For 13 crystals that contain nitrogen, the bulk modulus and elastic constant C11 were computed with GFN1-xTB using tblite 0.8.0, and the results are given in the table.

\begin{tabular}{lrrr}
\hline
crystal & structure & bulk modulus (GPa) & C11 (GPa) \\
\hline
B3PN2 & I-4m2 & 277.0 & 621 \\
Ti3CN2 & P-3m1 & 245.5 & 402 \\
HfTi3C3N & R3m & 230.8 & 409 \\
B5P3N2 & R3m & 225.2 & 403 \\
TiSi5N8 & F-43m & 215.6 & 379 \\
Si5SnN8 & F-43m & 200.8 & 352 \\
B4P3N & P6\_3mc & 198.0 & 431 \\
V5CN4 & I4/m & 178.8 & 291 \\
GaB3P2N2 & P3m1 & 168.6 & 280 \\
TiGa3N4 & Pm-3m & 118.2 & 225 \\
ScIn5N6 & P31m & 80.1 & 133 \\
Al3Ga2As4N & I-4m2 & 63.2 & 121 \\
In4As2PN & I-4 & 60.3 & 80 \\
\hline
\end{tabular}

Across the table, the elastic constant C11 is usually higher where the bulk modulus is higher. Compared with B4P3N, Ti3CN2 has a higher bulk modulus (245.5 GPa versus 198.0 GPa) but a lower elastic constant C11 (402 GPa versus 431 GPa), contrary to the general pattern. A mean bulk modulus of 116.7 GPa is found for the 3 crystals that contain gallium, against 191.2 GPa for all others in the table. The highest bulk modulus belongs to B3PN2 (277.0 GPa), the lowest to In4As2PN (60.3 GPa).

From calculations alone, it cannot be told whether all of these crystals can be made, and a number of them exist only on paper.